The following table gives calculated values for 21 point defects in crystals that contain zinc. The change in volume per atom and distance to the site's neighbours were computed with PBE, and all runs were performed with GPAW 26.7.0.

| crystal | crystal structure | defect | change in volume (%) | mean distance to neighbours (Å) |
|---|---|---|---|---|
| ZnHg2Te2Se | I-4m2 | 25% P | -6.31 | 2.436 |
| BaSrZn2Ge2 | P-6m2 | Y-doped, cell of 24 atoms | -3.70 | 3.413 |
| ZnSnTe2 | Pm | 12.5% Ag | -3.29 | 3.317 |
| ZnCd3Te3Se | R3m | Cu-doped, cell of 32 atoms | -2.27 | 2.606 |
| Zn4Te2SeS | Amm2 | 12.5% Cu | -1.67 | 2.494 |
| ZnTe | zinc blende | B-doped, cell of 32 atoms | -1.43 | 2.362 |
| ZrZn4As2P2 | P4/mmm | 25% Ge | -0.69 | 2.618 |
| ZnPt | P4/mmm | 25% Pd | -0.33 | 2.751 |
| MgZnO2 | P-4m2 | Cu-doped, cell of 32 atoms | -0.05 | 2.023 |
| MnZn | CsCl type | Ga-doped, cell of 32 atoms | 0.27 | 2.616 |
| SrZn2Sb2 | P-3m1 | Au-doped, cell of 30 atoms | 0.50 | 2.886 |
| Zn8SeS7 | P3m1 | 12.5% Li | 0.63 | 2.460 |
| ZnBeSe2 | I-42d | Al-doped, cell of 32 atoms | 0.68 | 2.510 |
| HgZnTe2 | P-4m2 | 25% Bi | 1.52 | 2.808 |
| ZnCu2GeSe4 | I-42m | Mn-doped, cell of 32 atoms | 1.67 | 2.503 |
| Mg3ZnO4 | P4/mmm | F-doped, +1.6% biaxial strain in the (001) plane, cell of 32 atoms | 1.87 | 2.264 |
| MgZnSe2 | R-3m | In-doped, cell of 28 atoms | 2.27 | 2.792 |
| ZnHgTeS | R3m | Cl-doped, cell of 32 atoms | 2.49 | 3.005 |
| Zn3Hg3TeSe5 | P3m1 | 20% Bi | 3.14 | 2.929 |
| ZnCdSeS | P3m1 | 12.5% Br | 3.35 | 2.782 |
| Zn3Se2S | P6_3mc | 25% I | 7.78 | 2.907 |

The values of change in volume per atom and distance to the site's neighbours do not appear to be related in any systematic way here.